For 17 crystals that contain sulfur we calculated the band gaps with LDA in SIESTA. The values are set out in the following table. Before these calculations, all structures had been relaxed using HSE06. The mean atomic mass column comes from the formula alone and involves no calculation.

\begin{tabular}{lrr}
\hline
crystal & mean atomic mass (u) & band gap (eV) \\
\hline
Na2HgSnTe2S2 (Fmm2) & 86 & 0.000 \\
Cu3AgSb4S8 (Pm) & 65 & 0.785 \\
ZnS (P6\_3mc) & 49 & 2.030 \\
Cu2GeS3 (Cc) & 49 & 0.384 \\
ZnS (wurtzite) & 49 & 2.163 \\
K2S3 (Cmc2\_1) & 35 & 1.208 \\
Ba2SO (Pmma) & 81 & 1.141 \\
AgSbS2 (Pnma) & 73 & 1.123 \\
AlGa2Ag3S6 (P31m) & 57 & 0.954 \\
AlGa2Ag3S6 (P31c) & 57 & 0.990 \\
CuAgSb2S4 (Pmn2\_1) & 68 & 0.817 \\
Ba2SO (P-3m1) & 81 & 2.039 \\
Ba2SO (Cc) & 81 & 2.401 \\
Cu2SiS3 (Cc) & 42 & 1.519 \\
ScAgS2 (I-42d) & 54 & 1.719 \\
CuCSN (P6\_3mc) & 30 & 2.224 \\
Ba2SO (Pnnm) & 81 & 2.031 \\
\hline
\end{tabular}

- For this set of crystals, knowing the band gap gives little guide to the mean atomic mass.
- ZnS (P6_3mc) and Ba2SO (Pnnm) have nearly the same band gap (2.030 eV and 2.031 eV) but clearly different mean atomic masses (49 u and 81 u).
- The largest band gap belongs to Ba2SO (Cc) (2.401 eV) and the smallest to Na2HgSnTe2S2 (0.000 eV).